For 14 films with (010) faces, the minimum direct gap and mean nearest-neighbour distance given below were obtained from PBE calculations performed in GPAW.

```
crystal,crystal structure,film,minimum direct gap (eV),mean nearest-neighbour distance (Å)
SrMgF4(010),Cmc2_1,7.4 Å,6.302,2.063
SiGeO4(010),P2_12_12,7.0 Å,2.611,1.730
Zn3CdHg2Se6(010),Cm,19.0 Å,0.673,2.515
Mg4CdO5(010),Immm,4.4 Å,2.130,2.144
Ge2TeS(010),Cm,8.1 Å,1.125,2.527
Ga3Sb2As(010),Imm2,19.3 Å,0.200,2.563
GaCuTeSe(010),Cc,8.3 Å,1.008,2.451
SiO2(010),Pna2_1,7.1 Å,3.634,1.600
GeSnTeS(010),Cm,4.2 Å,1.334,2.613
BaS2(010),C2/c,4.8 Å,1.959,2.433
BiSeI(010),Pnma,8.4 Å,1.966,2.802
Pb3TeSeS(010),Imm2,9.5 Å,0.925,2.953
CaMgF4(010),Cmmm,7.1 Å,6.041,2.063
Zn2BeTeS2(010),Imm2,7.8 Å,1.540,2.283
```

- With 6.302 eV, SrMgF4(010) shows the largest minimum direct gap of the crystals listed, whereas Ga3Sb2As(010) shows the smallest minimum direct gap, 0.200 eV.
- In most cases, the mean nearest-neighbour distance is smaller where the minimum direct gap is larger.
- Comparing BiSeI(010) with GaCuTeSe(010) gives a counterexample. The minimum direct gap of BiSeI(010) (1.966 eV) exceeds that of GaCuTeSe(010) (1.008 eV), while the mean nearest-neighbour distance of BiSeI(010) (2.802 Å) is larger than that of GaCuTeSe(010) (2.451 Å).
- The mean minimum direct gap is 4.824 eV among the 3 crystals that contain magnesium and 1.543 eV among the remainder.